## Table of lattice parameter a and minimum optical phonon frequency for crystals of space group Fm-3m

Listed below are 11 crystals of space group Fm-3m with their lattice parameter a and minimum optical phonon frequency. All values were computed with GFN1-xTB using tblite.

| crystal | a (Å) | min. optical phonon at Γ (cm⁻¹) |
|---|---|---|
| AlRh7 | 7.56 | 109 |
| Rh7Sn | 7.64 | 121 |
| TiRh7 | 7.68 | 104 |
| AlIr7 | 7.71 | 73 |
| Rh7W | 7.73 | 93 |
| TiIr7 | 7.82 | 84 |
| Ir7W | 7.88 | 62 |
| Pt7Sn | 8.11 | 67 |
| MgAg6Cl8 | 11.00 | 23 |
| ZnAg6Cl8 | 11.04 | 23 |
| CdAg6Cl8 | 11.05 | 21 |

A larger lattice parameter a mostly goes with a lower minimum optical phonon frequency in these crystals. An exception is Rh7Sn: its lattice parameter a is larger than that of AlRh7 (7.64 Å against 7.56 Å), yet its minimum optical phonon frequency is higher (121 cm⁻¹ against 109 cm⁻¹). Averaged over the 3 crystals that contain chlorine, the minimum optical phonon frequency is 22 cm⁻¹. The average over the others is 89 cm⁻¹.